A comparison of densities of states near the Fermi level among crystals of three elements

This screening covered 10 crystals of three elements. Their densities of states near the Fermi level were computed with LDA in VASP and are collected in the table. Before these calculations, all structures were relaxed with a different method, PBEsol. The mean atomic mass is not a calculated result. It follows directly from the chemical formula.

| crystal | structure | mean atomic mass (u) | DOS within 0.2 eV of the Fermi level (states/eV per atom) |
|---|---|---|---|
| Rh2SiGe | Pmc2_1 | 77 | 0.35 |
| Ti3AlNi4 | Im-3m | 51 | 1.19 |
| NbPS | Immm | 52 | 0.62 |
| HfV4N5 | Immm | 45 | 0.68 |
| Rb4WS4 | P-43m | 73 | 1.09 |
| Ni3PdGe4 | Pm | 72 | 0.32 |
| TaNbCo6 | P4/mmm | 78 | 1.04 |
| TiNbC2 | P4/mmm | 41 | 0.32 |
| TaNbSe5 | I4mm | 96 | 0.53 |
| MnFe4Co3 | Pm | 57 | 1.25 |

Knowing the density of states near the Fermi level of a crystal in this set tells us little about its mean atomic mass.